Collected here are the maximum atomic spin moment and maximum gap near the Fermi level of 12 point defects in crystals that contain oxygen. None of the values is taken from experiment, since each was obtained in a PBE+D3 calculation with CP2K. The geometries entering the calculations had been obtained earlier by relaxation with PBEsol.

| crystal | crystal structure | defect | max. spin moment of an atom (μB) | max. gap near the Fermi level (eV) |
|---|---|---|---|---|
| GaInO3 | Cm | In vacancy (4-fold site), cell of 29 atoms | 0.9 | 0.860 |
| AlGaIn2O6 | R3 | Pb-doped, cell of 40 atoms | 0.3 | 1.045 |
| MgCdSn2O6 | R3 | Cd-on-Sn antisite (site 2 of 2), cell of 40 atoms | 0.3 | 1.302 |
| SnSiO4 | P2 | 4.17% N | 0.8 | 1.441 |
| Zn2CuAs2O8 | P-1 | P-doped, cell of 26 atoms | 0.0 | 1.455 |
| CdHClO | P6_3mc | Ag-doped, cell of 32 atoms | 0.4 | 1.559 |
| Si2N2O | Cmc2_1 | N vacancy, cell of 29 atoms | 0.5 | 1.703 |
| Al2GaInO6 | Cm | N-doped, cell of 30 atoms | 0.7 | 1.995 |
| AlInO3 | R3c | Zn-doped, cell of 40 atoms | 0.1 | 2.271 |
| MgAlInO4 | R3m | Mg-on-Al antisite, cell of 28 atoms | 0.2 | 2.613 |
| AlGaO3 | R32 | Ga vacancy, cell of 39 atoms | 0.5 | 3.656 |
| Al2O3 | R-3c | Al vacancy, cell of 39 atoms | 0.5 | 5.673 |

Within the table, the Al vacancy in Al2O3 has the largest maximum gap near the Fermi level, at 5.673 eV, while the In vacancy in GaInO3 has the smallest, at 0.860 eV. Comparing the maximum gap near the Fermi level with the maximum atomic spin moment, we find no consistent pattern in these data. The mean maximum gap near the Fermi level amounts to 2.876 eV among the 6 crystals that contain aluminium and to 1.387 eV among the remaining ones.